### Maximum atomic spin moment and maximum gap near the Fermi level calculated for point defects in crystals that contain hafnium

The table contains 7 point defects in crystals that contain hafnium together with their maximum atomic spin moment and maximum gap near the Fermi level, which were calculated with HSE06@PBE in GPAW 26.7.0. The atomic positions and cell shapes came from an earlier relaxation with r2SCAN.

```
crystal       crystal structure                                      defect  max. spin moment of an atom (μB)  max. gap near the Fermi level (eV)
Mg2Hf3O8                 P6_3mc  Mg vacancy (4-fold site), cell of 25 atoms                             0.376                               3.921
Zr3HfO8                    Pmm2                                     6.25% N                             0.268                               2.856
SrHfO3                     Cmcm                                     4.17% N                             0.250                               2.735
HfGeO4                   I4_1/a                   N-doped, cell of 24 atoms                             0.276                               2.759
HfO2                   P4_2/nmc                Hf vacancy, cell of 23 atoms                             0.434                               3.246
HfSi2Ge2SnN8                 P1  Ge vacancy (site 1 of 2), cell of 27 atoms                             0.226                               1.051
ZrHfO4                    P-4m2                Zr vacancy, cell of 23 atoms                             0.435                               2.903
```

The maximum atomic spin moment ranged from 0.226 μB for the Ge vacancy in HfSi2Ge2SnN8 to 0.435 μB for the Zr vacancy in ZrHfO4. When the crystals were compared, those with a larger maximum gap near the Fermi level mostly also had a larger maximum atomic spin moment. An exception to this was the Mg vacancy in Mg2Hf3O8: its maximum gap near the Fermi level (3.921 eV) was larger than that of the Zr vacancy in ZrHfO4 (2.903 eV), but its maximum atomic spin moment (0.376 μB) was smaller than that of the Zr vacancy in ZrHfO4 (0.435 μB). For Zr3HfO8 with 6.25% N and the Zr vacancy in ZrHfO4, the maximum gap near the Fermi level was nearly equal, 2.856 eV against 2.903 eV, yet the maximum atomic spin moment differed clearly, 0.268 μB against 0.435 μB.